The table below lists the ionisation energy, electron affinity and minimum direct gap of 12 sheets that contain tungsten, all calculated with HSE06@PBE in GPAW. The geometries come from an earlier relaxation with r2SCAN+D3(BJ).

\begin{tabular}{lrrrr}
\hline
crystal & form & ionisation energy (eV) & electron affinity (eV) & minimum direct gap (eV) \\
\hline
W2MoS6 & single layer & 5.967 & 3.752 & 2.21 \\
WMoTe2S2 & 3 layers & 5.050 & 3.574 & 1.58 \\
WMoSe2S2 & 5 layers & 5.166 & 3.750 & 1.84 \\
WMoSe4 & single layer & 5.338 & 3.374 & 1.96 \\
WS3 & single layer & 5.924 & 4.289 & 1.63 \\
W2SeS3 & single layer & 5.706 & 3.411 & 2.30 \\
W2MoSe2S4 & single layer & 5.691 & 3.526 & 2.17 \\
WMoTe4 & single layer & 4.892 & 3.345 & 1.55 \\
WMo2Se6 & single layer & 5.364 & 3.397 & 1.97 \\
W2TeSe3 & 2 layers & 5.283 & 3.617 & 1.82 \\
WS2 & single layer & 5.904 & 3.532 & 2.37 \\
WTeSe & 4 layers & 4.304 & 3.144 & 1.74 \\
\hline
\end{tabular}

The data suggest that the minimum direct gap tends to increase with the ionisation energy, even if not every crystal follows this. One exception concerns WS3 and WMoSe4. The ionisation energy is higher for WS3 (5.924 eV) than for WMoSe4 (5.338 eV), while the minimum direct gap of WS3, at 1.63 eV, is smaller than that of WMoSe4, at 1.96 eV. Although the ionisation energy of WS3 (5.924 eV) is very close to that of WS2 (5.904 eV), the minimum direct gap is quite different: 1.63 eV against 2.37 eV.